For this part of the report we calculated the interlayer binding energy and layer spacing of 6 sheets that contain gallium using LDA in CP2K 2026.2, and the results are collected in the table.

\begin{tabular}{lrrr}
\hline
crystal & form & binding energy of the two layers (J/m²) & layer spacing (Å) \\
\hline
GaSb & turned 180°, Sb over Ga & 0.33 & 9.048 \\
ScGaS3 & parallel, S over a deeper S & 0.21 & 8.903 \\
GaSbSe2S & parallel, Se over Se & 0.24 & 8.871 \\
GaInSe2 & turned 180°, Se over Se & 0.08 & 8.823 \\
GaInTe2 & parallel, Te over a hollow & 0.16 & 8.506 \\
Ga2SeS & parallel, Se over S & 0.08 & 8.415 \\
\hline
\end{tabular}

For the 3 crystals in the table that contain selenium, the mean interlayer binding energy comes to 0.13 J/m². For all the others it is 0.23 J/m². Crystals with a larger layer spacing mostly also have a higher interlayer binding energy. One case that goes against this is ScGaS3 compared with GaSbSe2S. With a layer spacing of 8.903 Å against 8.871 Å, ScGaS3 has the larger layer spacing, but its interlayer binding energy of 0.21 J/m² is lower than the 0.24 J/m² of GaSbSe2S.